### Calculated bulk modulus, formation energy, maximum zone-centre phonon frequency without LO shift and shear modulus of crystals that contain titanium

This table covers 9 crystals that contain titanium. Their bulk modulus, formation energy, maximum zone-centre phonon frequency without LO shift and shear modulus were obtained from calculations with SevenNet-l3i5+D3(BJ) in SevenNet 0.13.0.

| crystal | structure | bulk modulus (GPa) | formation energy (eV/atom) | max. phonon at Γ, no LO shift (cm⁻¹) | shear modulus (GPa) |
|---|---|---|---|---|---|
| HfTiBr8 | P2 | 11.50 | -1.5150 | 324 | 5.6 |
| HfTiI8 | P2 | 12.53 | -1.1438 | 249 | 6.5 |
| HfTiCl8 | P2 | 13.68 | -1.8095 | 416 | 7.9 |
| HfTiF8 | P2 | 14.91 | -3.5342 | 756 | 9.2 |
| Ti2SN2 | Cmc2_1 | 38.57 | -1.2782 | 730 | 16.4 |
| TiPtS4 | P2/m | 61.61 | -0.9150 | 333 | 27.8 |
| Ti2NiPtGe2 | P-4m2 | 170.57 | -0.8086 | 291 | 49.4 |
| MgHfTiO5 | C2/m | 155.87 | -3.1849 | 752 | 62.7 |
| MgTiO3 | C2/m | 153.88 | -2.9731 | 852 | 64.8 |

A higher bulk modulus tends to go with a higher shear modulus, although not in every case. Take Ti2NiPtGe2 and MgTiO3. The bulk modulus of Ti2NiPtGe2 is higher, 170.57 GPa against 153.88 GPa, but its shear modulus, 49.4 GPa, is lower than that of MgTiO3, 64.8 GPa.